### Mean nearest-neighbour distance, minimum direct gap and effective electron mass calculated for crystals that contain potassium

What follows is a table of 9 crystals that contain potassium. The mean nearest-neighbour distance, minimum direct gap and effective electron mass given for each were calculated in GPAW 26.7.0 with PBE.

| crystal | structure | mean nearest-neighbour distance (Å) | minimum direct gap (eV) | electron mass (mₑ) |
|---|---|---|---|---|
| Cs4KF5 | C2/m | 2.9031 | 5.53 | 0.4 |
| RbKMg2F6 | Fm-3m | 2.2150 | 6.95 | 0.5 |
| K2SnPbCl6 | P4/mmm | 3.0224 | 1.33 | 0.2 |
| K2CuBiBr6 | Fm-3m | 2.9238 | 1.48 | 0.3 |
| K2ZrZnSe4 | F-43m | 2.9725 | 1.29 | 0.5 |
| KNaPdH4 | I-4m2 | 1.9581 | 2.31 | 0.6 |
| KLaMgMoO6 | F-43m | 2.1104 | 1.98 | 1.0 |
| K4Br3Cl | Cmmm | 3.4206 | 4.04 | 0.4 |
| KScCd2F8 | Cm | 2.0995 | 3.67 | 0.7 |

- Of all the crystals in the table, KLaMgMoO6 has the largest effective electron mass, 1.0 mₑ, and K2SnPbCl6 the smallest, 0.2 mₑ.
- The mean nearest-neighbour distance tends to run against the effective electron mass. Crystals whose effective electron mass is larger mostly show a smaller mean nearest-neighbour distance, though not in every case.
- Compare K2ZrZnSe4 with Cs4KF5. The effective electron mass is 0.5 mₑ for K2ZrZnSe4 and 0.4 mₑ for Cs4KF5, so that of K2ZrZnSe4 is larger. Even so, the mean nearest-neighbour distance of K2ZrZnSe4, 2.9725 Å, is larger than that of Cs4KF5, 2.9031 Å.
- KLaMgMoO6 and KNaPdH4 also do not follow the tendency. With 1.0 mₑ, the effective electron mass of KLaMgMoO6 is larger than the 0.6 mₑ of KNaPdH4, while the mean nearest-neighbour distance of KLaMgMoO6, 2.1104 Å, is larger than that of KNaPdH4, 1.9581 Å.